Covered here: 19 crystals of four elements, each with its density and volume per atom as calculated by r2SCAN+rVV10 in VASP.

```
crystal      structure  density (g/cm³)  volume per atom (Å³)
GaBBiAs            R3m            7.270                20.809
Ge5Sn3Se4S4         Pm            5.096                23.695
AlGaTl2Se4       I-42m            6.574                25.934
Ti2NiPtGe2       P-4m2            8.494                16.121
PtMoTe2Se2          Pm            8.115                24.017
ReSnTe3S          P3m1            7.971                24.992
Hf2TeSe2S         P3m1            7.241                25.784
Mg3CdSeS3          R3m            3.133                23.883
CdSnBr2O2         P4mm            6.079                19.256
AlGa5PN5            Cm            5.290                12.468
LaAl2BiO6        P-3m1            6.315                13.091
Ga2InSbP2         Imm2            4.991                24.286
Ge2Sn2Te3Se         Pm            6.011                29.161
ZrWTeSe3          P3m1            7.353                24.073
InB3As2N2         P3m1            5.317                12.692
SrLi2Ta2O7      I4/mmm            6.804                11.702
HfPd4Te5Se5       P3m1            7.719                23.478
NbMoTeSe3         P3m1            6.738                22.730
AlB3P2N2          Pmm2            2.353                13.179
```

Values of density range from 2.353 g/cm³ for AlB3P2N2 up to 8.494 g/cm³ for Ti2NiPtGe2. No clear relation between volume per atom and density appears in this table. In g/cm³, density equals 1.6605 times the mean atomic mass in u divided by the volume per atom in Å³. Averaged over the 3 crystals that contain phosphorus, the density is 4.211 g/cm³. For the rest, it is 6.639 g/cm³. Ge5Sn3Se4S4 and HfPd4Te5Se5 have nearly the same volume per atom (23.695 Å³ and 23.478 Å³) but clearly different density: 5.096 g/cm³ against 7.719 g/cm³.